For 13 selenium-doped crystals that contain nitrogen, we calculated the change in volume per atom and maximum gap near the Fermi level with r2SCAN, using VASP. The results are collected in the following table.

| crystal | crystal structure | defect | change in volume (%) | max. gap near the Fermi level (eV) |
|---|---|---|---|---|
| InN | wurtzite | Se-doped, cell of 48 atoms | 0.3 | 0.363 |
| YN | rock salt | Se-doped, cell of 54 atoms | 2.1 | 0.605 |
| Si3N4 | P6_3/m | Se-doped, cell of 28 atoms | 2.7 | 1.728 |
| Mg3BN3 | P6_3/mmc | Se-doped, cell of 56 atoms | 3.9 | 1.290 |
| AlN | wurtzite | Se-doped, cell of 48 atoms | 4.0 | 4.397 |
| GaAl3N4 | P-43m | Se-doped, cell of 32 atoms | 5.2 | 2.367 |
| GaN | zinc blende | Se-doped, cell of 32 atoms | 5.6 | 1.616 |
| ZnGaNO | Pca2_1 | Se-doped, cell of 32 atoms | 5.6 | 1.519 |
| InAlN2 | R3m | Se-doped, cell of 28 atoms | 5.7 | 0.968 |
| Ga4InN5 | I-4 | Se-doped, cell of 30 atoms | 6.0 | 1.230 |
| Sc5AlN6 | P2/m | Se-doped, cell of 24 atoms | 6.5 | 0.506 |
| Al3Ga2InN6 | Pm | Se-doped, cell of 24 atoms | 6.8 | 0.987 |
| SiN2 | Pa-3 | Se-doped, cell of 24 atoms | 9.2 | 2.654 |

The largest change in volume per atom in the table belongs to Se-doped SiN2, with 9.2 %, and the smallest to Se-doped InN, with 0.3 %. Knowing the change in volume per atom of a crystal here does not tell you much about its maximum gap near the Fermi level.